# Crystals of space group C2 and their calculated volume per atom, density and formation energy

For this numerical experiment the volume per atom, density and formation energy of 14 crystals of space group C2 were calculated with PET-MAD-S 1.6, using UPET, and the results are collected in the following table. The mean atomic mass listed for each crystal follows from its formula alone and does not come from the calculations.

| crystal | mean atomic mass (u) | volume per atom (Å³) | density (g/cm³) | formation energy (eV/atom) |
|---|---|---|---|---|
| Cd2Hg3Te4Se | 141.60 | 34.114 | 6.9 | -0.377 |
| Cd2Pb2Sb3P | 129.43 | 33.785 | 6.4 | 0.016 |
| GaIn3Te2Se2 | 103.42 | 30.449 | 5.6 | -0.476 |
| AlIn4Sb2As3 | 95.45 | 29.692 | 5.3 | -0.332 |
| ZnGa4CdSe8 | 77.75 | 25.192 | 5.1 | -0.749 |
| Si3Ge5Pb2 | 86.18 | 24.981 | 5.7 | 0.135 |
| AlGa3In2As6 | 76.28 | 24.622 | 5.1 | -0.434 |
| Na5LiBr2Cl4 | 35.29 | 22.600 | 2.6 | -2.018 |
| Si3Sn | 50.74 | 21.248 | 4.0 | 0.301 |
| Ga5As2P3 | 59.14 | 21.219 | 4.6 | -0.484 |
| Cu3AuSn4 | 107.81 | 19.783 | 9.0 | -0.017 |
| Si3Ge | 39.22 | 18.948 | 3.4 | 0.199 |
| Nb4P4Se3S | 63.71 | 17.105 | 6.2 | -0.863 |
| Ga4P3F3 | 42.88 | 16.957 | 4.2 | -1.173 |

A general tendency emerges from the data, in that a higher mean atomic mass is usually found in crystals with a higher density. One pair that departs from this trend is Nb4P4Se3S and AlIn4Sb2As3. Although the density of Nb4P4Se3S is higher (6.2 g/cm³ compared with 5.3 g/cm³), its mean atomic mass of 63.71 u is lower than the 95.45 u found for AlIn4Sb2As3. Although its atoms are heavier, AlIn4Sb2As3 is the less dense of the two, because they take up more room: the volume per atom is 29.692 Å³, against 17.105 Å³ for Nb4P4Se3S. As density is the mean atomic mass divided by the volume per atom, the larger volume accounts for the result.